For 15 crystals that contain nickel, the table reports the longitudinal speed of sound, Young's modulus, Debye temperature and Poisson's ratio, computed at the MACE-MPA-0 level in MACE 0.3.16.

| crystal | structure | longitudinal speed of sound (km/s) | Young's modulus (GPa) | elastic Debye temperature (K) | Poisson's ratio |
|---|---|---|---|---|---|
| Fe7Ni2 | P-31m | 4.621 | 83.7 | 287.01 | 0.3937 |
| Ni2AgSn | Pmm2 | 4.119 | 89.9 | 252.36 | 0.3732 |
| TiCdNiCu | P4mm | 4.480 | 106.4 | 306.54 | 0.3276 |
| Sc2Ni3S2 | R-3m | 5.276 | 111.0 | 387.52 | 0.2866 |
| Fe3NiPt | P2/c | 4.523 | 118.3 | 284.06 | 0.3827 |
| NiCu4Ag | Cm | 4.579 | 121.0 | 318.10 | 0.3451 |
| Fe2Co2Ni | R3m | 5.147 | 129.8 | 355.02 | 0.3631 |
| Mn2Ni4AuPd | Pmmm | 5.044 | 192.9 | 378.98 | 0.3021 |
| Fe4CoNi4Pt | Pm | 5.388 | 205.3 | 409.53 | 0.3131 |
| MnNi6Pd | P4/mmm | 5.776 | 229.0 | 456.83 | 0.2925 |
| Co6NiPt | Pmm2 | 5.538 | 242.9 | 430.33 | 0.3055 |
| Co4NiPt2 | C2/m | 5.175 | 246.9 | 386.48 | 0.3133 |
| Ni3Ir | Pmm2 | 5.420 | 264.7 | 408.55 | 0.3174 |
| MnFe2Ni7Ru2 | Pmmm | 6.177 | 272.5 | 497.23 | 0.2802 |
| CoNiRu | I4mm | 6.209 | 308.0 | 501.34 | 0.2739 |

Across the table, the Young's modulus mostly rises with the Debye temperature, though not in every case. One case that departs from this is Sc2Ni3S2, whose Debye temperature of 387.52 K exceeds the 355.02 K of Fe2Co2Ni, while its Young's modulus of 111.0 GPa is lower than the 129.8 GPa of Fe2Co2Ni. Sc2Ni3S2 and Co4NiPt2 have nearly the same Debye temperature (387.52 K and 386.48 K) but clearly different values of the Young's modulus (111.0 GPa and 246.9 GPa). Of the crystals listed, 5 contain cobalt. Their mean Young's modulus is 226.6 GPa, against 158.9 GPa for the remainder.